**Surface energy, mean nearest-neighbour distance and band gap across films that contain aluminium**

The table below lists the surface energy, mean nearest-neighbour distance and band gap of 9 films that contain aluminium, calculated with r2SCAN in VASP.

```
crystal,crystal structure,film,surface energy (J/m²),mean nearest-neighbour distance (Å),band gap (eV)
AlInSbP(11-20),P3m1,6.4 Å,0.6,2.461,1.1
NbAlRu2(110),P4/mmm,8.7 Å,2.4,2.592,0.0
AlP(110),zinc blende,17.4 Å,1.0,2.348,1.5
Al2BAsP2(100),I-4m2,5.5 Å,1.0,2.197,0.0
Al2Ru(010),Fddd,12.0 Å,2.6,2.551,0.0
AlPt(110),CsCl type,8.6 Å,1.1,2.579,0.0
TiNbAl6(010),C2/m,7.6 Å,2.1,2.680,0.0
Ti2AlCu(110),Pmmm,6.9 Å,1.9,2.658,0.0
Al2Ni(100),C2/m,19.3 Å,1.1,2.481,0.0
```

The table suggests that the surface energy generally follows the mean nearest-neighbour distance: crystals whose mean nearest-neighbour distance is larger mostly have a surface energy that is higher too. The tendency does not hold for Ti2AlCu(110) and Al2Ru(010). With a larger mean nearest-neighbour distance (2.658 Å against 2.551 Å), Ti2AlCu(110) still has a lower surface energy (1.9 J/m² against 2.6 J/m²). The surface energy ranges from 0.6 J/m² for AlInSbP(11-20) up to 2.6 J/m² for Al2Ru(010). Compare NbAlRu2(110) with AlPt(110): their mean nearest-neighbour distance is almost the same, 2.592 Å against 2.579 Å, while their surface energy stands well apart, 2.4 J/m² against 1.1 J/m².